### Calculated bulk modulus, longitudinal speed of sound and transverse speed of sound for crystals that contain hafnium

The table lists the bulk modulus, longitudinal speed of sound and transverse speed of sound of 10 crystals that contain hafnium, all calculated with WC in SIESTA.

```
crystal                bulk modulus (GPa)  longitudinal speed of sound (km/s)  transverse speed of sound (km/s)
ZrHfN2 (P4/mmm)                       280                               6.878                              3.95
Hf2CN (P4/mmm)                        275                               6.377                              3.88
HfC (rock salt)                       255                               6.310                              3.87
HfN (rock salt)                       287                               6.023                              3.43
HfO2 (P4_2/mnm)                       232                               6.303                              3.37
HfWO5 (Pmma)                          209                               6.201                              3.19
Li2HfF6 (P-31m)                        62                               4.751                              2.80
HfRu (CsCl type)                      218                               5.066                              2.75
HfRuTe (half-Heusler)                 152                               4.603                              2.35
HfZnCu2 (Heusler)                     153                               4.561                              2.28
```

Of all entries, ZrHfN2 has the highest transverse speed of sound, 3.95 km/s, and HfZnCu2 the lowest, 2.28 km/s. Crystals with a higher transverse speed of sound mostly have a higher longitudinal speed of sound as well. Compare HfN and HfO2: the transverse speed of sound is 3.43 km/s for HfN and 3.37 km/s for HfO2, while the longitudinal speed of sound is 6.023 km/s and 6.303 km/s. Against the tendency, the longitudinal speed of sound of HfN is lower. The 3 crystals that contain nitrogen have a mean transverse speed of sound of 3.75 km/s, the others one of 2.94 km/s.